### Results for crystals that contain carbon: Debye temperature, Poisson's ratio, effective electron mass and shear modulus

This memo collects calculated Debye temperature, Poisson's ratio, effective electron mass and shear modulus for 11 crystals that contain carbon. The calculations were run with LDA in CP2K.

| crystal | structure | elastic Debye temperature (K) | Poisson's ratio | electron mass (mₑ) | shear modulus (GPa) |
|---|---|---|---|---|---|
| SnC7 | P-43m | 1122.03 | 0.1769 | 0.465 | 249.5 |
| SiC | wurtzite | 1174.83 | 0.1645 | 0.336 | 198.3 |
| SiCO4 | F-43m | 785.73 | 0.3391 | 0.751 | 67.5 |
| SiSnC2 | P3m1 | 692.36 | 0.1991 | 0.335 | 134.7 |
| Sn2CO6 | C2 | 273.47 | 0.3423 | 0.350 | 18.7 |
| Si3SnC2 | P321 | 653.44 | 0.2116 | 0.413 | 102.5 |
| Si3SnC4 | P-43m | 872.58 | 0.1835 | 0.468 | 164.6 |
| SiC3 | P-4m2 | 1501.64 | 0.1410 | 0.466 | 284.2 |
| SiC | P-6m2 | 1098.93 | 0.1777 | 0.349 | 170.1 |
| GePbC2 | P-4m2 | 485.23 | 0.2004 | 0.309 | 114.1 |
| SiC | zinc blende | 1181.12 | 0.1607 | 0.280 | 200.7 |

Of the crystals in the table, SiC3 has the highest Debye temperature, at 1501.64 K, and Sn2CO6 has the lowest, at 273.47 K. In most cases, a higher Poisson's ratio goes together with a lower Debye temperature. One exception: SiCO4 has a higher Poisson's ratio than GePbC2 (0.3391 against 0.2004), while the Debye temperature of SiCO4 is higher (785.73 K against 485.23 K). Taking the 8 crystals that contain silicon as one group, their mean Debye temperature is 995.08 K. The remaining crystals have a mean of 626.91 K. Although SiCO4 and Sn2CO6 share almost the same Poisson's ratio (0.3391 against 0.3423), the Debye temperature of SiCO4 is 785.73 K and that of Sn2CO6 is 273.47 K.